### Calculated elastic constant C12, elastic constant C44 and transverse speed of sound of crystals that contain antimony

Calculations with SevenNet at the SevenNet-0 level have now been completed for 11 crystals that contain antimony, and the table gives their elastic constant C12, elastic constant C44 and transverse speed of sound.

```
crystal              C12 (GPa)  C44 (GPa)  transverse speed of sound (km/s)
ScPb2SbO6 (Fm-3m)           91      68.58                              3.01
FeSb3 (Im-3)                56      13.32                              1.64
Al2In4Sb5As (P3m1)          33      12.88                              1.61
ZrNi2Sb (P6_3/mmc)         140      41.17                              1.93
Sn2Sb2O7 (Fd-3m)           114      60.31                              3.15
BaTaSbO6 (P312)             88      28.97                              2.40
AlGaInSb3 (P3m1)            32      13.63                              1.68
Al2Ga3InSb6 (P3m1)          32      14.24                              1.75
In3SbAsN (P3m1)             47       9.00                              1.31
NiSb2O6 (P-31m)            134      47.25                              3.03
Al2Ga4Sb3P3 (P-4m2)         35      23.25                              2.17
```

For transverse speed of sound, the range runs from 1.31 km/s for In3SbAsN up to 3.15 km/s for Sn2Sb2O7. Looking across the table, elastic constant C44 and transverse speed of sound tend to rise together, although the trend is not strict. Against this trend, ScPb2SbO6 has a higher elastic constant C44 than Sn2Sb2O7 (68.58 GPa and 60.31 GPa), but its transverse speed of sound of 3.01 km/s is lower than the 3.15 km/s of Sn2Sb2O7. On average, the transverse speed of sound comes to 2.90 km/s for the 4 crystals that contain oxygen, against 1.73 km/s for the rest.